### Maximum atomic spin moment and band gap computed for a set of crystals that contain chlorine

The table lists the maximum atomic spin moment and band gap of 6 crystals that contain chlorine, calculated with HSE06 in VASP 6.6.1. Before these calculations, the structures were relaxed with PBEsol.

| crystal | structure | max. spin moment of an atom (μB) | band gap (eV) |
|---|---|---|---|
| GdCl3 | P6_3/m | 6.86 | 5.4 |
| LaSmCl6 | P-6 | 5.05 | 0.0 |
| Cs2VPbCl6 | Fm-3m | 2.64 | 3.2 |
| LaPrCl6 | P-6 | 1.91 | 4.5 |
| RbNiCl3 | P6_3/mmc | 1.62 | 4.0 |
| LaCeCl6 | P-6 | 0.98 | 4.0 |

The table shows no clear relation between the band gap and the maximum atomic spin moment. Among these crystals, the maximum atomic spin moment is largest for GdCl3 (6.86 μB) and smallest for LaCeCl6 (0.98 μB).